The table below gives the bulk modulus and longitudinal speed of sound of 12 crystals that contain potassium, as calculated with SevenNet-l3i5 in SevenNet.

```
crystal	structure	bulk modulus (GPa)	longitudinal speed of sound (km/s)
CsKHCl	P4mm	16	3.2
K3S2O	P3	26	4.2
KLaRu2O6	P4/mmm	168	6.3
KLiTa2O6	R3	53	4.0
KSn2BiO6	Amm2	114	5.5
K2WCl6	Fm-3m	11	2.3
KLaZr2O6	P4/mmm	154	7.0
RbKMg2F6	P4/mmm	65	5.9
RbK3Ta4O12	C2	68	4.3
KLiTa2O6	Fm-3m	191	7.1
Cs3KBr4	Im-3m	14	2.4
KPbF3	cubic perovskite	42	3.8
```

The highest bulk modulus in the table is found for KLiTa2O6 (Fm-3m) (191 GPa), and the lowest for K2WCl6 (11 GPa). The longitudinal speed of sound and the bulk modulus broadly rise together: the crystals with a higher longitudinal speed of sound mostly have a higher bulk modulus. Against this tendency, K3S2O has a higher longitudinal speed of sound than KLiTa2O6 (R3) (4.2 km/s against 4.0 km/s) and still a lower bulk modulus (26 GPa against 53 GPa). Averaged over the 7 crystals that contain oxygen, the bulk modulus comes to 111 GPa. The other crystals give a mean of 30 GPa.